### Results for crystals with the zinc-blende structure: density and lattice parameter a

Listed below are the density and lattice parameter a of 6 crystals with the zinc-blende structure, as calculated with HSEsol using VASP.

| crystal | density (g/cm³) | a (Å) |
|---|---|---|
| BN | 3.57 | 3.5865 |
| SiC | 3.27 | 4.3338 |
| ZnS | 4.19 | 5.3669 |
| BeTe | 5.15 | 5.6068 |
| GaSb | 5.70 | 6.0658 |
| HgSe | 8.09 | 6.1218 |

In general, a larger lattice parameter a is accompanied by a higher density. This trend is not followed by SiC and BN. For SiC, the lattice parameter a is 4.3338 Å and the density is 3.27 g/cm³, while for BN they are 3.5865 Å and 3.57 g/cm³. Thus the lattice parameter a of SiC is larger, but its density is lower.